The table below lists ionisation energy and mean nearest-neighbour distance for 9 films with (001) faces, calculated with LDA in VASP 6.6.1.

```
crystal       crystal structure                     film  ionisation energy (eV)  mean nearest-neighbour distance (Å)
PbS(001)                      –  15 Å, Pb at the surface                     4.4                                2.803
Na4Br2O(001)             I4/mmm                   14.5 Å                     4.5                                2.425
SrS(001)                      –   9 Å, Sr at the surface                     4.7                                2.927
Mg4ZnO5(001)               Immm                   22.1 Å                     4.9                                2.054
HfO2(001)                rutile                    8.0 Å                     5.5                                1.976
TiO2(001)              P4_2/mnm                    4.4 Å                     5.6                                1.853
Ta2O5(001)                 C2/m                   13.8 Å                     6.7                                1.894
SiO2(001)              P4_32_12                    5.2 Å                     7.9                                1.566
LiF(001)              rock salt                   13.7 Å                     8.0                                1.947
```

Values of mean nearest-neighbour distance range from 1.566 Å for SiO2(001) to 2.927 Å for SrS(001). The table shows a tendency for ionisation energy to be lower where mean nearest-neighbour distance is larger.

Compare LiF(001) and TiO2(001): LiF(001) has the larger mean nearest-neighbour distance (1.947 Å, 1.853 Å), yet its ionisation energy of 8.0 eV is higher than that of TiO2(001), 5.6 eV. HfO2(001) and LiF(001) have nearly the same mean nearest-neighbour distance, 1.976 Å and 1.947 Å, but clearly different ionisation energy: 5.5 eV against 8.0 eV.